The calculations cover 12 films that contain magnesium. They were run with HSEsol in VASP 6.6.1. The table collects the resulting ionisation energy and minimum direct gap. Before these calculations, all structures had been relaxed with r2SCAN.

```
crystal          crystal structure    film  ionisation energy (eV)  minimum direct gap (eV)
MgZnSe2(10-10)                R-3m   4.4 Å                     5.0                    0.954
MgCdSe2(11-20)                R-3m   3.9 Å                     6.0                    2.112
MgV2O6(010)                   C2/m   6.9 Å                     8.8                    4.294
Mg2Ge(311)            antifluorite  17.3 Å                     4.0                    0.346
MgZnO2(11-20)                 R-3m   7.5 Å                     5.8                    2.324
MgTe(001)                rock salt  17.9 Å                     5.4                    1.424
MgSiAs2(110)                 I-42d  10.5 Å                     5.7                    1.596
MgZn3CdSe5(100)               Imm2   4.1 Å                     6.4                    3.133
MgCdS2(11-20)                  R3m   8.1 Å                     7.0                    3.380
MgZn4S5(11-20)                 R3m   7.8 Å                     6.9                    3.797
MgZn2CdO4(010)                Amm2   8.0 Å                     5.6                    0.646
MgSb2O6(100)              P4_2/mnm   9.4 Å                     9.5                    3.363
```

A larger minimum direct gap usually means a higher ionisation energy in this table. The link is a tendency, not an exact one. Compare MgZn4S5(11-20) with MgSb2O6(100). The minimum direct gap of MgZn4S5(11-20) is larger, 3.797 eV against 3.363 eV. But the ionisation energy of MgZn4S5(11-20) is lower, 6.9 eV against 9.5 eV.